Table of gap between filled and empty levels and distance to the site's neighbours for indium-doped crystals that contain arsenic

For 7 indium-doped crystals that contain arsenic, the gap between filled and empty levels and distance to the site's neighbours were calculated with r2SCAN, using VASP 6.6.1, and are given in the following table.

```
crystal,crystal structure,defect,gap between filled and empty levels (eV),mean distance to neighbours (Å)
CdAs2,I4_122,"In-doped, cell of 24 atoms",0.000,2.7799
CdSnAs2,I-42d,"In-doped, cell of 32 atoms",0.000,2.6302
GaAs,Pa-3,"In-doped, cell of 32 atoms",0.017,2.6359
AlGaAsP,R3m,"In-doped, cell of 28 atoms",1.493,2.5628
Al3Ga2As5,R3m,"In-doped, cell of 30 atoms",1.438,2.6047
Al2AsP,R3m,"In-doped, cell of 28 atoms",1.796,2.5657
ZnSiAs2,I-42d,"In-doped, cell of 32 atoms",0.000,2.5887
```

The gap between filled and empty levels and the distance to the site's neighbours tend to move in opposite directions across the table. An exception is In-doped GaAs compared with In-doped ZnSiAs2. Although In-doped GaAs has the larger gap between filled and empty levels, 0.017 eV against 0.000 eV, its distance to the site's neighbours of 2.6359 Å is larger than the 2.5887 Å of In-doped ZnSiAs2. Of the crystals listed, 3 contain aluminium. Their mean distance to the site's neighbours is 2.5777 Å, while that of the others is 2.6587 Å. Of all crystals listed, In-doped CdAs2 has the largest distance to the site's neighbours (2.7799 Å) and In-doped AlGaAsP the smallest (2.5628 Å).